Computed bulk modulus, Young's modulus, formation energy and mean nearest-neighbour distance across crystals that contain magnesium

The table lists the bulk modulus, Young's modulus, formation energy and mean nearest-neighbour distance of 14 crystals that contain magnesium, calculated with SevenNet-l3i5 in SevenNet.

```
crystal	bulk modulus (GPa)	Young's modulus (GPa)	formation energy (eV/atom)	mean nearest-neighbour distance (Å)
Mg3ZnF8 (Cmmm)	90.5	117.1	-3.269	2.018
Mg2SiGeO6 (Cc)	95.9	131.7	-2.458	1.757
Mg2Si2GeO8 (C2/m)	107.2	172.1	-2.429	1.724
Mg4SiSnO8 (P3m1)	101.0	84.8	-2.404	1.878
Mg3ZnO4 (Pm-3m)	153.7	229.6	-2.354	2.139
Mg2TiSn3O10 (Cm)	135.4	151.1	-2.143	2.001
MgZnCd2O4 (Amm2)	107.0	78.8	-1.492	2.065
Sr2MgB2S6 (C2/m)	39.2	39.0	-1.238	2.105
MgZnCdS3 (Cmc2_1)	57.2	53.1	-0.943	2.431
MgZn4Te2Se3 (R3m)	47.5	51.0	-0.663	2.551
Mg2ZnCd3Te6 (P31m)	36.2	32.8	-0.600	2.781
MgZnPd (Imma)	103.1	89.6	-0.552	2.688
MgHg3Se2S2 (R3m)	45.0	38.5	-0.450	2.614
MgHf4Pt (C2/m)	110.8	66.8	-0.356	2.926
```

Crystals with a higher formation energy mostly have a larger mean nearest-neighbour distance as well. The tendency fails for Mg2Si2GeO8 and Mg3ZnF8. Although Mg2Si2GeO8 has the higher formation energy, -2.429 eV/atom against -3.269 eV/atom, its mean nearest-neighbour distance of 1.724 Å is smaller than the 2.018 Å of Mg3ZnF8. MgZnCd2O4 and Mg3ZnO4 form a further exception. The formation energy of MgZnCd2O4, -1.492 eV/atom, is higher than the -2.354 eV/atom of Mg3ZnO4, but its mean nearest-neighbour distance, 2.065 Å, is smaller than the 2.139 Å of Mg3ZnO4. Split by whether they contain oxygen, the crystals differ in mean formation energy: -2.213 eV/atom for those 6, -1.009 eV/atom for the others.